The surface energy, mean nearest-neighbour distance and work function of 13 films with (100) faces that contain germanium were computed at the r2SCAN level with the unnamed plane-wave code. The table below gives the results.

| crystal | crystal structure | film | surface energy (J/m²) | mean nearest-neighbour distance (Å) | work function (eV) |
|---|---|---|---|---|---|
| BaMg2Ge2(100) | I4/mmm | 4.6 Å | 0.82 | 2.732 | 2.630 |
| CaNiGe(100) | P4/nmm | 8.3 Å | 0.95 | 2.498 | 3.269 |
| BaAg2Ge2(100) | I4/mmm | 9.1 Å | 0.82 | 2.730 | 3.603 |
| BaPdSiGe2(100) | I4mm | 6.8 Å | 0.78 | 2.684 | 3.608 |
| LaCuAuGe2(100) | I-4m2 | 8.5 Å | 1.24 | 2.629 | 3.946 |
| HfTiSi3Ge(100) | C2 | 4.3 Å | 1.41 | 2.491 | 4.274 |
| TiTaSi2Ge2(100) | C2 | 6.4 Å | 1.82 | 2.564 | 4.274 |
| TiNiGe2(100) | Pmn2_1 | 9.7 Å | 1.21 | 2.457 | 4.358 |
| NiPdGe2(100) | Pmn2_1 | 8.8 Å | 1.38 | 2.376 | 4.672 |
| W2MoSi4Ge2(100) | Fmm2 | 4.6 Å | 2.02 | 2.545 | 4.710 |
| ReGe2(100) | C2/m | 8.0 Å | 1.70 | 2.520 | 4.750 |
| WGe2(100) | I4/mmm | 8.3 Å | 2.04 | 2.629 | 4.848 |
| ThGe2(100) | Cmmm | 4.0 Å | 1.11 | 2.713 | 4.864 |

The largest work function in the table belonged to ThGe2(100) (4.864 eV), the smallest to BaMg2Ge2(100) (2.630 eV). Crystals with a larger work function mostly had a higher surface energy as well.

ThGe2(100) (work function 4.864 eV, surface energy 1.11 J/m²) and TiTaSi2Ge2(100) (work function 4.274 eV, surface energy 1.82 J/m²) did not fit: the crystal with the larger work function had the lower surface energy. For the 3 entries that contain barium, the mean work function came to 3.280 eV. For the others it came to 4.396 eV.